# Band gap, effective electron mass and mean nearest-neighbour distance for a set of crystals of two elements

For 13 crystals of two elements, the band gap, effective electron mass and mean nearest-neighbour distance were computed with rVV10, using the unnamed code. The results are given in the table. The mean atomic mass in the table is not a result of the calculations. It follows directly from the formula.

| crystal | mean atomic mass (u) | band gap (eV) | electron mass (mₑ) | mean nearest-neighbour distance (Å) |
|---|---|---|---|---|
| CS2 (rutile) | 25.4 | 2.589 | 1.038 | 1.56 |
| Se2C (Pa-3) | 56.7 | 2.141 | 1.663 | 1.71 |
| SnS2 (CdI2 type) | 60.9 | 0.991 | 0.385 | 2.62 |
| H21C20 (P-1) | 6.4 | 1.489 | 3.377 | 1.13 |
| ZnI2 (P4_2/nmc) | 106.4 | 1.939 | 0.211 | 2.66 |
| HfS2 (CdI2 type) | 80.9 | 0.979 | 0.621 | 2.57 |
| Se2C (Pnma) | 56.7 | 1.701 | 1.116 | 1.72 |
| SnSe (Cmcm) | 98.8 | 0.459 | 0.220 | 2.77 |
| Sn2O3 (C2/m) | 57.1 | 0.864 | 0.340 | 2.11 |
| GeS2 (Ibam) | 45.6 | 1.450 | 0.588 | 2.27 |
| PbBr2 (P6_3mc) | 122.3 | 2.241 | 0.396 | 3.08 |
| PtS2 (CdI2 type) | 86.4 | 0.315 | 0.265 | 2.43 |
| SiF4 (C2/c) | 20.8 | 7.460 | 0.625 | 1.58 |

Looking at the effective electron mass column, the largest value is 3.377 mₑ for H21C20 and the smallest is 0.211 mₑ for ZnI2. Crystals with a larger effective electron mass mostly have a smaller mean nearest-neighbour distance, though this is a tendency and not a strict rule.

The trend does not hold for HfS2 and Sn2O3. The effective electron mass is 0.621 mₑ for HfS2 and 0.340 mₑ for Sn2O3, while the mean nearest-neighbour distance is 2.57 Å and 2.11 Å respectively, so the mean nearest-neighbour distance of HfS2 is larger. The same kind of deviation appears when PbBr2 is compared with PtS2. The effective electron mass is larger for PbBr2 than for PtS2, at 0.396 mₑ and 0.265 mₑ respectively, whereas the mean nearest-neighbour distance is larger for PbBr2 than for PtS2, at 3.08 Å against 2.43 Å.